## Calculated band gap and effective electron mass of crystals that contain tin

The calculations used PBE as implemented in CP2K 2026.2. They were carried out for 11 crystals that contain tin. The table gives the resulting band gap and effective electron mass. Structures were not relaxed in this step. They had been relaxed beforehand with r2SCAN. Unlike the other columns, the mean atomic mass is fixed by the formula.

| crystal | structure | mean atomic mass (u) | band gap (eV) | electron mass (mₑ) |
|---|---|---|---|---|
| Tl2SnCl6 | Fm-3m | 82.24 | 2.4 | 0.499 |
| SiGeSnSe6 | Cc | 77.03 | 1.3 | 0.342 |
| BaZr2SnO6 | Cmcm | 53.45 | 2.5 | 0.625 |
| K2SnCl6 | Fm-3m | 45.51 | 2.4 | 0.461 |
| ZrHf2SnO8 | I-42m | 57.91 | 3.9 | 0.937 |
| BaSn2PbO6 | P4/mmm | 67.79 | 0.9 | 0.207 |
| Zn2GeSnO6 | C2/m | 41.81 | 1.5 | 0.217 |
| Ge4SnTe4Se | Cm | 99.86 | 0.5 | 0.255 |
| ZrSiGeSnO8 | Pmmm | 36.55 | 1.1 | 0.330 |
| CdSnO3 | C2/m | 55.82 | 0.8 | 0.187 |
| Si2GeSnO8 | P3 | 31.29 | 3.6 | 0.624 |

The table shows a tendency. A larger effective electron mass usually comes with a larger band gap. Ge4SnTe4Se and BaSn2PbO6 go against this tendency. Ge4SnTe4Se has the larger effective electron mass, 0.255 mₑ against 0.207 mₑ. Yet its band gap is smaller, 0.5 eV against 0.9 eV. Sorted by effective electron mass, the table starts with CdSnO3 at 0.187 mₑ. It ends with ZrHf2SnO8 at 0.937 mₑ. The mean effective electron mass is 0.631 mₑ for the 3 crystals that contain zirconium. For the rest it is 0.349 mₑ.

These calculations do not show whether every crystal here can be made. Some of them exist only on paper.